## Defect formation energy, maximum shift of a host atom and outward shift of the neighbours across point defects in crystals that contain titanium

This table holds calculated values of the defect formation energy, maximum shift of a host atom and outward shift of the neighbours for 14 point defects in crystals that contain titanium. The calculations were done in UPET at the PET-OMAD-S level.

| crystal | crystal structure | defect | defect formation energy (eV) | max. shift of a host atom (Å) | mean outward shift of neighbours (Å) |
|---|---|---|---|---|---|
| Ti2AlGa | Cmmm | Ga vacancy, cell of 31 atoms | 2.840 | 0.04 | -0.01 |
| TiAl2Cu | P4/mmm | Al-on-Ti antisite, cell of 32 atoms | 0.369 | 0.11 | -0.01 |
| Ti3Al5 | Pmmm | Ti-on-Al antisite (site 2 of 4), cell of 32 atoms | 0.168 | 0.03 | -0.01 |
| TiWO4 | P-42_1m | Ti-on-W antisite, cell of 24 atoms | -3.591 | 0.16 | 0.01 |
| Ti3NbSi4 | Pmmm | Si-on-Ti antisite (site 1 of 3), cell of 32 atoms | 1.204 | 0.24 | 0.02 |
| Ti2Ta2NbC5 | Cm | Nb-on-Ti antisite (site 1 of 2), cell of 30 atoms | 0.850 | 0.04 | 0.03 |
| TiNbSi4 | Amm2 | Nb-on-Ti antisite, cell of 30 atoms | 0.450 | 0.04 | 0.03 |
| Ti3Hg | Pm-3n | Hg-on-Ti antisite, cell of 32 atoms | 1.588 | 0.15 | 0.03 |
| TiN | rock salt | Ti vacancy, cell of 31 atoms | -0.304 | 0.06 | 0.04 |
| TiMoC | P3m1 | C vacancy, cell of 26 atoms | 2.374 | 0.10 | 0.04 |
| ZrHfTiN3 | P3m1 | Zr-on-Ti antisite, +1.5% biaxial strain in the (0001) plane, cell of 24 atoms | -0.058 | 0.06 | 0.06 |
| HfTi3N4 | R-3m | N vacancy (next to 6 Ti), cell of 31 atoms | 2.722 | 0.08 | 0.07 |
| TiNb2CN2 | P-3m1 | N-on-C antisite, cell of 24 atoms | -1.387 | 0.10 | 0.10 |
| ZrTi2Pb3O9 | Cmm2 | Zr-on-Ti antisite, cell of 30 atoms | -0.548 | 0.15 | 0.11 |

The highest defect formation energy in the table belongs to the Ga vacancy in Ti2AlGa (2.840 eV). The lowest defect formation energy belongs to the Ti-on-W antisite in TiWO4 (-3.591 eV). The defect formation energy does not follow the outward shift of the neighbours in any clear way across this table.

We treat the defects as neutral, and we take the pure elements as the reservoir for atoms that are added or removed.